This page gathers volume per atom and band gap for 6 crystals that contain oxygen. None of these numbers are measured. They come from r2SCAN calculations run in VASP.

\begin{tabular}{lrrr}
\hline
crystal & structure & volume per atom (Å³) & band gap (eV) \\
\hline
CuPtO2 & R-3m & 11.0 & 0.0 \\
KYTi2O6 & P4/mmm & 11.6 & 2.1 \\
KZr2BiO6 & I-42m & 13.8 & 2.8 \\
GeO2 & P1 & 19.7 & 4.3 \\
Ge2SnS5O & P1 & 23.5 & 2.0 \\
HfSiO4 & Ima2 & 24.9 & 5.1 \\
\hline
\end{tabular}

Among these crystals, HfSiO4 has the largest volume per atom (24.9 Å³) and CuPtO2 the smallest (11.0 Å³). If you compare pairs of crystals, the one with the larger volume per atom mostly also has the larger band gap. Not every pair follows this. For Ge2SnS5O the volume per atom is 23.5 Å³ and the band gap is 2.0 eV. For KZr2BiO6 they are 13.8 Å³ and 2.8 eV. So the larger volume per atom here comes with the smaller band gap.